### A table of distance to the site's neighbours and change in volume per atom for point defects in crystals that contain iridium

The distance to the site's neighbours and change in volume per atom of 19 point defects in crystals that contain iridium fill the table below. None of these numbers is measured. SevenNet computes them all with SevenNet-l3i5.

```
crystal       crystal structure                                                              defect  mean distance to neighbours (Å)  change in volume (%)
PtIr6                      Immm                                                              25% Co                             2.72                 -1.06
AuIrMo6                    Pm-3                                          Li-doped, cell of 32 atoms                             2.79                 -0.85
IrO2                   P4_2/mnm                                           H-doped, cell of 24 atoms                             1.99                 -0.32
IrRuO4                     Cmmm  N-doped, −1.5% biaxial strain in the (100) plane, cell of 24 atoms                             1.95                 -0.18
PtIr7                      C2/m                                          Ga-doped, cell of 32 atoms                             2.76                 -0.17
TiCo3Ir3Mo                   Pm                                                            16.7% Ru                             2.67                  0.02
PtIrO4                     Cmmm                                           N-doped, cell of 24 atoms                             2.01                  0.09
Al3Ir                  P6_3/mmc                                                            5.56% Pt                             2.78                  0.24
Ir5Sn7                     I4mm                                                            14.3% Sb                             3.02                  0.25
Ir                          fcc                                                             3.7% Ag                             2.77                  0.29
IrSb3                      Im-3                                          Pd-doped, cell of 32 atoms                             2.70                  0.50
IrSn2                  fluorite                                                            12.5% Sb                             2.74                  0.62
CrIr3                Cu3Au type                                          Mo-doped, cell of 32 atoms                             2.74                  0.79
Co7Ir3                     P3m1                                                            14.3% Ni                             2.63                  0.85
AlIr                  CsCl type                                          Au-doped, cell of 32 atoms                             2.67                  1.19
TiIrO4                     Cmmm                                                             12.5% N                             2.04                  1.73
Al5Co2Ni2Ir                 R3m                                                               5% Sn                             2.62                  1.83
LaIrSi3                    I4mm                                                            16.7% Al                             2.66                  1.94
La2Mn3Ir3Ge4               P2/m                                                              25% In                             2.68                  3.97
```

The distance to the site's neighbours and the change in volume per atom show no clear relation in this table. The mean change in volume per atom reaches -0.38 % in the 3 crystals that contain platinum and 0.80 % in the remaining crystals.